# Table of Young's modulus, Debye temperature and minimum optical phonon frequency for crystals that contain germanium

The table lists Young's modulus, Debye temperature and minimum optical phonon frequency for 13 crystals that contain germanium, calculated at the MACE-MPA-0 level with MACE.

```
crystal,Young's modulus (GPa),elastic Debye temperature (K),min. optical phonon at Γ (cm⁻¹)
W4Si7Ge (Amm2),471.9,598.8,108.93
NbWSi2Ge2 (Amm2),320.5,516.1,128.11
HfSiGeSnO8 (I-4m2),201.3,510.8,102.24
Mg4SiGeO8 (C2/m),199.8,697.4,154.47
Co3PdSi3Ge (Pm),191.4,455.8,115.13
Cr6CdGe (Pm-3),180.4,413.9,99.12
Ge2SnN4 (P2_1/m),137.5,425.5,78.11
ZrGeO3 (Pnma),127.2,420.8,54.31
Co5Pd3SiGe3 (P3m1),72.2,239.7,49.18
Ge4SnC (P2_1),66.1,254.0,56.84
CdGeAs2 (I-42d),51.4,214.1,38.37
Li4SiGeS6 (Cm),41.7,331.3,78.98
GeSn2Pb3 (Imm2),21.7,107.1,25.13
```

As a rule, though not strictly, minimum optical phonon frequencies and Debye temperatures rise together in this table. Compare Cr6CdGe with Ge2SnN4: the minimum optical phonon frequency is 99.12 cm⁻¹ against 78.11 cm⁻¹, while the Debye temperature is 413.9 K against 425.5 K, so the Debye temperature of Cr6CdGe is lower despite its higher minimum optical phonon frequency.

Li4SiGeS6 and ZrGeO3 likewise break the trend. The minimum optical phonon frequency of Li4SiGeS6 is higher, at 78.98 cm⁻¹ compared with 54.31 cm⁻¹, whereas its Debye temperature is lower: 331.3 K against 420.8 K for ZrGeO3. Among these crystals, the highest Debye temperature belongs to Mg4SiGeO8 and the lowest Debye temperature to GeSn2Pb3.